**Crystals of space group Pm: calculated density of states near the Fermi level, formation energy and volume per atom**

Using SIESTA 5.4.2, we computed the density of states near the Fermi level, formation energy and volume per atom of 14 crystals of space group Pm at the PBEsol level. The results are listed in the table. Unlike the other columns, the mean atomic mass does not result from the calculations and is obtained from the formula alone.

```
crystal        DOS within 0.2 eV of the Fermi level (states/eV per atom)  formation energy (eV/atom)  volume per atom (Å³)  mean atomic mass (u)
TaNi2PtSi4                                                          0.40                     −0.4045                 13.96                  75.7
HfTi3Si4                                                            0.29                     −0.8609                 15.19                  54.3
NbNi2PtSi4                                                          0.42                     −0.4424                 14.01                  64.7
VNi2PtSi4                                                           0.51                     −0.3518                 13.65                  59.5
MnCo2Pd5                                                            0.96                     −0.0007                 13.54                  88.1
ZrHf3Si4                                                            0.24                     −0.9501                 16.89                  92.4
ZrNi2PtSi4                                                          0.37                     −0.5407                 13.89                  64.5
Ti2CoNiPd2Si2                                                       0.67                     −0.4811                 13.27                  60.3
NbWCN                                                               0.51                     −0.5269                 11.46                  75.7
LiAg5Ge2                                                            0.27                     −0.0575                 16.58                  86.4
ZrNiSiGe                                                            0.54                     −0.4361                 15.42                  62.7
TaNi3Si3Ge                                                          0.42                     −0.3351                 13.25                  64.2
Al2Cu3Ag3                                                           0.27                     −0.0810                 14.23                  71.0
TaCo3Ni3Mo                                                          0.68                     −0.2226                 11.46                  78.7
```

The volume per atom shows no monotonic trend along VNi2PtSi4 13.65 Å³, NbNi2PtSi4 14.01 Å³, TaNi2PtSi4 13.96 Å³, although only one element changes, descending through its group. A larger volume per atom is, for most of the crystals, accompanied by a lower density of states near the Fermi level. This trend is not without exceptions. ZrNiSiGe has a larger volume per atom than ZrNi2PtSi4 (15.42 Å³ against 13.89 Å³), yet its density of states near the Fermi level is higher (0.54 states/eV per atom against 0.37 states/eV per atom). The same kind of exception also holds for MnCo2Pd5 and NbWCN, where the volume per atom of MnCo2Pd5 (13.54 Å³) is larger than that of NbWCN (11.46 Å³), although the density of states near the Fermi level of MnCo2Pd5 (0.96 states/eV per atom) is higher than the 0.51 states/eV per atom of NbWCN. VNi2PtSi4 and MnCo2Pd5 have nearly the same volume per atom (13.65 Å³ and 13.54 Å³) but clearly different values of the density of states near the Fermi level (0.51 states/eV per atom and 0.96 states/eV per atom).